## Crystals that contain magnesium: band gap and formation energy

The band gap and formation energy given here for 12 crystals that contain magnesium are computed values. They come from PBEsol calculations carried out with GPAW. Band gaps calculated with PBEsol are usually smaller than measured ones.

```
crystal,structure,band gap (eV),formation energy (eV/atom)
Mg3Se2S,Cmc2_1,2.737,-1.2882
MgHg2SeS2,P3m1,0.000,-0.5875
MgZn2SnO4,P3m1,0.000,-1.5813
Mg3CdF8,P2/m,4.625,-3.1503
MgCo6Si6,P6/mmm,0.000,-0.5490
MgCo6Sn6,P6/mmm,0.000,-0.1257
MgPt,P2_13,0.000,-0.6552
MgAg2,Cmcm,0.000,-0.1903
Mg5Co9P7,P-6,0.000,-0.6458
MgZn3Se2S2,Cmm2,1.731,-0.8709
Mg2AlGaAu4,P-3m1,0.000,-0.5051
Mg4ZrN4,P-43m,2.486,-0.7891
```

Of all crystals listed, MgCo6Sn6 has the highest formation energy (-0.1257 eV/atom). Mg3CdF8 has the lowest formation energy (-3.1503 eV/atom). The band gap generally decreases with increasing formation energy. This holds for most, though not necessarily all, of the crystals. Compare Mg4ZrN4 with MgZn2SnO4. The formation energy is -0.7891 eV/atom for Mg4ZrN4 and -1.5813 eV/atom for MgZn2SnO4. The band gap, however, is 2.486 eV for Mg4ZrN4 and 0.000 eV for MgZn2SnO4, so that of Mg4ZrN4 is larger.